# Band gap, formation energy and mean nearest-neighbour distance in crystals that contain gallium

Below are 8 crystals that contain gallium. For each, the band gap, formation energy and mean nearest-neighbour distance are given. The values come from TM calculations in VASP 6.6.1.

```
crystal             band gap (eV)  formation energy (eV/atom)  mean nearest-neighbour distance (Å)
Al2GaBi2P (Imm2)            0.000                      0.0326                                 2.49
GaAuTe2 (I-42d)             0.000                     -0.1050                                 2.66
Ga2CuPSeS (C222_1)          0.554                     -0.4329                                 2.32
Ga2CuPS2 (I-4m2)            0.588                     -0.4834                                 2.30
ScGa2 (P6/mmm)              0.000                     -0.6484                                 2.62
Zn2GaCuS4 (I-42m)           1.479                     -0.6669                                 2.30
ScGa5N6 (P3m1)              1.958                     -0.6920                                 1.97
ScGa2N3 (Immm)              1.692                     -0.7526                                 2.11
```

In most cases a larger mean nearest-neighbour distance goes with a smaller band gap. This is a tendency, not a law. The mean nearest-neighbour distance is almost equal for Ga2CuPSeS (2.32 Å) and Zn2GaCuS4 (2.30 Å). The band gap is not: 0.554 eV against 1.479 eV. The mean nearest-neighbour distance is largest for GaAuTe2, 2.66 Å, and smallest for ScGa5N6, 1.97 Å.